Calculated Grüneisen parameter, formation energy and transverse speed of sound for crystals that contain cadmium

The following 13 crystals that contain cadmium were calculated with PET-OMAD-S. The program was UPET. The table shows their Grüneisen parameter, formation energy and transverse speed of sound.

| crystal | structure | Grüneisen parameter at 300 K | formation energy (eV/atom) | transverse speed of sound (km/s) |
|---|---|---|---|---|
| K4CdP2 | R-3m | 1.351 | -0.34 | 1.868 |
| SrCd2Ge2 | I4/mmm | 1.786 | -0.34 | 1.629 |
| K4CdAs2 | R-3m | 1.328 | -0.39 | 1.645 |
| CdSe | NiAs type | 2.223 | -0.44 | 1.324 |
| LiCdAs | half-Heusler | 1.524 | -0.47 | 2.292 |
| Li4Zn3CdAs4 | P-43m | 1.266 | -0.49 | 2.776 |
| CdS | NiAs type | 2.310 | -0.50 | 1.621 |
| Ca2MgCd3Sb4 | Cm | 1.517 | -0.53 | 1.978 |
| Zn2CdTeS2 | P3m1 | 0.580 | -0.57 | 2.113 |
| ZnCd3Se4 | P-43m | 0.426 | -0.59 | 1.800 |
| Cd2SeS | Cm | 0.428 | -0.59 | 1.712 |
| AlInCdSe4 | I-4 | 0.622 | -0.65 | 1.854 |
| MgCd2S3 | P3m1 | 0.454 | -0.89 | 2.042 |

The Grüneisen parameter and the formation energy tend to rise together. Where the Grüneisen parameter is larger, the formation energy is mostly higher too. Not every pair follows this. CdS has a Grüneisen parameter of 2.310, and K4CdP2 one of 1.351. The formation energy of CdS is lower, however, at -0.50 eV/atom compared with -0.34 eV/atom.

Of all entries, CdS has the largest Grüneisen parameter (2.310). At the other end stands ZnCd3Se4, with 0.426. Consider the 3 crystals that contain zinc. Their mean Grüneisen parameter is 0.757. The remaining crystals average 1.354.